### Results for crystals of space group P4/mmm: density, Debye temperature and bulk modulus

Listed below are the density, Debye temperature and bulk modulus of 12 crystals of space group P4/mmm, each computed at the PET-MAD-S 1.6 level with UPET 0.3.1.

| crystal | density (g/cm³) | elastic Debye temperature (K) | bulk modulus (GPa) |
|---|---|---|---|
| TiNbCN | 6.6 | 749.1 | 253 |
| TaAlRu2 | 11.6 | 433.5 | 204 |
| Sr2VGaO6 | 5.7 | 640.1 | 171 |
| CsWN2F | 8.4 | 495.5 | 143 |
| VAu3 | 16.1 | 190.5 | 135 |
| Pb2SeS | 7.7 | 196.0 | 52 |
| Ca2TeSe | 4.0 | 293.3 | 44 |
| Sn2TeSe | 6.1 | 204.5 | 43 |
| LiAgCl2 | 3.8 | 224.9 | 42 |
| Na2HF | 2.2 | 508.7 | 34 |
| K2PdF4 | 3.4 | 250.8 | 25 |
| CsRbClF | 3.3 | 172.4 | 18 |

Among these crystals, the density reached its maximum of 16.1 g/cm³ for VAu3 and its minimum of 2.2 g/cm³ for Na2HF. Crystals with a higher bulk modulus generally had a higher density, although the trend was not strict. For TiNbCN and VAu3, the relation was reversed: TiNbCN had the higher bulk modulus (253 GPa, compared with 135 GPa), yet its density (6.6 g/cm³) was lower than that of VAu3 (16.1 g/cm³).